On the maximum atomic spin moment and density of states near the Fermi level of point defects in crystals that contain barium

We calculated the maximum atomic spin moment and density of states near the Fermi level of 7 point defects in crystals that contain barium with PBEsol, running GPAW 26.7.0, and the values are set out in the table below.

```
crystal	crystal structure	defect	max. spin moment of an atom (μB)	DOS within 0.4 eV of the Fermi level (states/eV per atom)
BaHfAl6Ni4	P6/mmm	Co-doped, cell of 36 atoms	0.2	0.637
Ba2CoWO6	Fm-3m	8.33% N	2.7	0.365
BaFe2PbO6	P4/mmm	16.7% F	2.9	0.309
BaPd2As2	I4/mmm	Co-doped, cell of 25 atoms	0.6	0.560
BaAl9Fe2	P6/mmm	Al vacancy (2-fold site), cell of 23 atoms	1.1	0.606
Ba2NbFeO6	P4/mmm	Ar interstitial, cell of 31 atoms	3.3	0.210
Ba2TaFeO6	P4/mmm	16.7% N	2.6	0.191
```

- The values of the density of states near the Fermi level spanned the range between Ba2TaFeO6 with 16.7% N, with 0.191 states/eV per atom, and Co-doped BaHfAl6Ni4, with 0.637 states/eV per atom.
- As a tendency, the maximum atomic spin moment decreased across the table as the density of states near the Fermi level increased.
- An exception was found in BaFe2PbO6 with 16.7% F and Ba2TaFeO6 with 16.7% N. Although the density of states near the Fermi level was higher for BaFe2PbO6 with 16.7% F (0.309 states/eV per atom) than for Ba2TaFeO6 with 16.7% N (0.191 states/eV per atom), the maximum atomic spin moment of BaFe2PbO6 with 16.7% F was larger: 2.9 μB against 2.6 μB.
- Averaged over the 4 crystals that contain oxygen, the density of states near the Fermi level came to 0.269 states/eV per atom, against 0.601 states/eV per atom for the remaining crystals.